# Volume per atom and net spin moment per atom across crystals of space group P4/mmm

We run PBE calculations in VASP on 8 crystals of space group P4/mmm and collect their volume per atom and net spin moment per atom in the table below.

| crystal | volume per atom (Å³) | net moment per atom (μB) |
|---|---|---|
| YGa3Fe | 17.17 | 0.1 |
| Lu2CrAl8 | 18.21 | 0.0 |
| Fe3Pd2 | 13.45 | 1.8 |
| Co2RhW | 12.60 | 0.2 |
| Cr6PdRuN2 | 11.34 | 0.4 |
| CdCoO2 | 11.90 | 0.8 |
| Ru6SiGe | 13.83 | 0.1 |
| LaAl2FeO6 | 10.41 | 0.5 |

If we scan the net spin moment per atom column, Fe3Pd2 comes out on top and Lu2CrAl8 ends up at the bottom. When the volume per atom goes up, the net spin moment per atom mostly goes down.

Take Fe3Pd2 and Cr6PdRuN2. The volume per atom of Fe3Pd2 is larger, 13.45 Å³ against 11.34 Å³, but its net spin moment per atom, 1.8 μB, is larger than that of Cr6PdRuN2, 0.4 μB. Group the 3 crystals that contain iron together, and their mean net spin moment per atom comes to 0.8 μB. The rest come to 0.3 μB.